We ran HSE06 calculations in the unnamed code for 12 crystals of space group Cm that contain selenium. The table gives the resulting effective hole mass and volume per atom for each of them.

```json
[
  {"crystal": "ZnHgSe2", "hole mass (mₑ)": 0.215, "volume per atom (Å³)": 26.18},
  {"crystal": "Cu2HgSiSe3S", "hole mass (mₑ)": 0.325, "volume per atom (Å³)": 21.94},
  {"crystal": "Zn3HgSe4", "hole mass (mₑ)": 0.309, "volume per atom (Å³)": 24.66},
  {"crystal": "ZnHg3Se4", "hole mass (mₑ)": 0.104, "volume per atom (Å³)": 27.78},
  {"crystal": "CdCu2SnSeS3", "hole mass (mₑ)": 0.328, "volume per atom (Å³)": 22.31},
  {"crystal": "Zn3Be3TeSe5", "hole mass (mₑ)": 0.340, "volume per atom (Å³)": 20.97},
  {"crystal": "ZnAu2SnSe3S", "hole mass (mₑ)": 0.168, "volume per atom (Å³)": 25.32},
  {"crystal": "ZnCd2HgSe4", "hole mass (mₑ)": 0.273, "volume per atom (Å³)": 27.58},
  {"crystal": "CdCu2SnSe3S", "hole mass (mₑ)": 0.417, "volume per atom (Å³)": 23.97},
  {"crystal": "Cu2HgSiTeSeS2", "hole mass (mₑ)": 0.718, "volume per atom (Å³)": 22.47},
  {"crystal": "Cu2HgSiSeS3", "hole mass (mₑ)": 0.424, "volume per atom (Å³)": 20.30},
  {"crystal": "ZnAg2SnSe3S", "hole mass (mₑ)": 0.276, "volume per atom (Å³)": 25.73}
]
```

As a rule, though not without exceptions, a crystal with a larger effective hole mass in this table has a smaller volume per atom. Not every crystal fits, though. CdCu2SnSe3S has an effective hole mass of 0.417 mₑ against 0.325 mₑ for Cu2HgSiSe3S, but its volume per atom, at 23.97 Å³, is larger than the 21.94 Å³ of Cu2HgSiSe3S. The mean volume per atom is 21.57 Å³ among the 3 crystals that contain silicon and 24.94 Å³ among the rest. The volume per atom spans from 20.30 Å³ for Cu2HgSiSeS3 up to 27.78 Å³ for ZnHg3Se4.